# Computed work function and mean nearest-neighbour distance across films that contain palladium

The table lists the work function and mean nearest-neighbour distance of 11 films that contain palladium, calculated with WC in SIESTA.

```
crystal           crystal structure                     film  work function (eV)  mean nearest-neighbour distance (Å)
Mg6CdPd(0001)                     –  10 Å, Pd at the surface                3.49                                 2.90
InPdSn(010)                       –   7 Å, Sn at the surface                4.14                                 2.83
In2Pd(010)                        –   7 Å, In at the surface                4.24                                 2.83
InAu3Pd2Sn6(110)                  –   7 Å, Pd at the surface                4.29                                 2.85
GaInPd(010)                       –   7 Å, Ga at the surface                4.38                                 2.70
TiPdSi2(010)                 P2_1/m                    5.3 Å                4.41                                 2.44
AgPd2Sn(100)                      –   7 Å, Pd at the surface                4.52                                 2.79
NiAuPdSn(11-20)                P3m1                    4.0 Å                4.56                                 2.51
PdSi(001)                      Pnma                   15.4 Å                4.61                                 2.44
PdRh(110)                         –   8 Å, Pd at the surface                5.05                                 2.65
PdPtRh2(110)                      –   8 Å, Pt at the surface                5.35                                 2.67
```

As a tendency, work function and mean nearest-neighbour distance move in opposite directions across these crystals. Compare PdPtRh2(110) and TiPdSi2(010): the work function is 5.35 eV for PdPtRh2(110) and 4.41 eV for TiPdSi2(010), yet the mean nearest-neighbour distance of PdPtRh2(110), 2.67 Å, is larger than that of TiPdSi2(010), 2.44 Å.